**Films that contain cadmium compared by minimum direct gap, ionisation energy and electron affinity**

Here we collect calculated values of the minimum direct gap, ionisation energy and electron affinity for 9 films that contain cadmium. Every value comes from RPBE calculations run in GPAW. The geometries used here come from an earlier relaxation with PBEsol.

```
crystal         crystal structure    film  minimum direct gap (eV)  ionisation energy (eV)  electron affinity (eV)
CdZnS2(11-20)                P3m1   3.9 Å                    2.955                    6.15                    3.19
MgCdSe2(110)                I-42d  10.6 Å                    2.120                    5.90                    3.78
Zn4CdSe4S(100)               Imm2   6.0 Å                    2.083                    5.62                    3.53
CdSe(10-10)              wurtzite  11.2 Å                    1.294                    5.56                    4.27
CdO(110)              zinc blende  10.8 Å                    0.501                    5.55                    5.05
MgCd2O3(11-20)               P3m1   5.1 Å                    1.333                    5.33                    4.08
ZnCd2Te3(110)              Cmc2_1   8.8 Å                    1.922                    5.28                    3.36
ZnCdTe2(11-20)                R3m   4.4 Å                    2.483                    5.22                    2.73
Cd4HgTe5(100)                 I-4   5.1 Å                    1.934                    5.05                    3.25
```

There is a tendency, rather than a strict rule, for a larger electron affinity to accompany a smaller minimum direct gap. Compare MgCdSe2(110) with ZnCd2Te3(110). The electron affinity is 3.78 eV for MgCdSe2(110) and 3.36 eV for ZnCd2Te3(110), so MgCdSe2(110) has the larger electron affinity, but its minimum direct gap is larger: 2.120 eV against 1.922 eV.

The crystals CdZnS2(11-20) and Cd4HgTe5(100) have nearly the same electron affinity (3.19 eV and 3.25 eV) but clearly different minimum direct gaps (2.955 eV and 1.934 eV). The largest minimum direct gap in the table belongs to CdZnS2(11-20), at 2.955 eV, and the smallest to CdO(110), at 0.501 eV.